Crystals that contain selenium and their calculated elastic constant C33, elastic constant C11, elastic constant C12 and Young's modulus

Calculations with LDA in GPAW have given us the elastic constant C33, elastic constant C11, elastic constant C12 and Young's modulus of 15 crystals that contain selenium, which are set out in the table below.

```
crystal    structure  C33 (GPa)  C11 (GPa)  C12 (GPa)  Young's modulus (GPa)
CsLiSe        P4/nmm      37.43         46         12                     37
InTlSe2       I4/mcm      87.01         55         22                     45
HfSe2      CdI2 type      44.54        123         24                     66
GaTlSe2       I4/mcm     100.99         58         25                     49
RbScSe2         R-3m      92.64         87         25                     73
AlInCdSe4        I-4      55.73         54         31                     52
LiAlSe2         R-3m      88.71        144         35                    102
ZnHgTeSe         R3m      98.20         77         39                     49
NaAlSeS          R3m      98.28        135         41                     98
ZnGaInSe4        I-4      62.46         67         42                     61
CdSe        wurtzite      92.20         81         50                     44
ZnCdSeS         P3m1     131.95         93         51                     62
Cd2SeS           R3m      99.09         93         51                     48
CdHgSeS          R3m      95.93         88         51                     44
ZnCdSeS          R3m     120.96        107         53                     65
```

Among these crystals, ZnCdSeS (P3m1) has the highest elastic constant C33, at 131.95 GPa, while CsLiSe has the lowest, at 37.43 GPa. As the elastic constant C12 becomes higher, the elastic constant C33 generally becomes higher as well, though a few crystals may depart from this pattern. This tendency does not hold everywhere. CdSe has a higher elastic constant C12 than GaTlSe2 (50 GPa against 25 GPa), yet its elastic constant C33 of 92.20 GPa is lower than the 100.99 GPa of GaTlSe2. The mean elastic constant C33 of the 5 crystals that contain sulfur is 109.24 GPa. The crystals that remain have a mean elastic constant C33 of 75.99 GPa. Although the elastic constant C12 of CdSe (50 GPa) is very close to that of ZnCdSeS (P3m1) (51 GPa), the two differ clearly in elastic constant C33, with 92.20 GPa against 131.95 GPa.